Below are 9 crystals of space group Cmmm, each with its Fermi velocity and maximum atomic spin moment as calculated with PBEsol in Quantum ESPRESSO. Before these calculations, we relax all crystal structures with PBE.

```
crystal  mean Fermi velocity (×10⁵ m/s)  max. spin moment of an atom (μB)
Ni3Pd                              2.38                              0.80
CoNi2Cu                            2.31                              1.82
CoNi2Pd                            2.37                              1.95
Co2PtRh                            3.12                              1.98
Co2PdPt                            3.06                              2.00
FeCo2Ni                            2.97                              2.60
Fe2NiPt                            4.23                              2.82
FeCoPt2                            3.30                              3.09
FeCoPd2                            2.93                              3.09
```

A larger maximum atomic spin moment tends to go with a higher Fermi velocity in this table. The tendency does not hold between FeCoPd2 and Co2PtRh: the maximum atomic spin moment is 3.09 μB for FeCoPd2 and 1.98 μB for Co2PtRh, but the Fermi velocity is 2.93 ×10⁵ m/s for FeCoPd2 and 3.12 ×10⁵ m/s for Co2PtRh, so FeCoPd2 has the lower Fermi velocity. The 4 crystals that contain iron have a mean maximum atomic spin moment of 2.90 μB, the others a mean of 1.71 μB.